### Computed values for crystals of two elements: band gaps

Calculations with PBE+D2 in Quantum ESPRESSO 7.5 give the band gaps of the 10 crystals of two elements listed in the table below. A word on the structures: they were relaxed with PBE before the calculations reported here. One column stands apart: the mean atomic mass is fixed by the formula and is not a result of the calculations.

```
crystal          band gap (eV)  mean atomic mass (u)
Fe3Pd5 (Pmm2)              0.0                    87
ScS (rock salt)            0.0                    39
Ge3C (P6_3mc)              0.0                    57
MoN (WC type)              0.0                    55
SiC (P3m1)                 1.8                    20
TiO2 (P6_222)              3.4                    27
Si3Ge (R3m)                0.6                    39
Si3N4 (P31c)               4.7                    20
VSi (Amm2)                 0.0                    40
GeO2 (rutile)              1.2                    35
```

The band gap tends to run against the mean atomic mass. Crystals whose mean atomic mass is higher mostly show a smaller band gap, though not in every case. TiO2 is an exception: its mean atomic mass is higher than that of SiC (27 u against 20 u), yet its band gap is larger, 3.4 eV against 1.8 eV.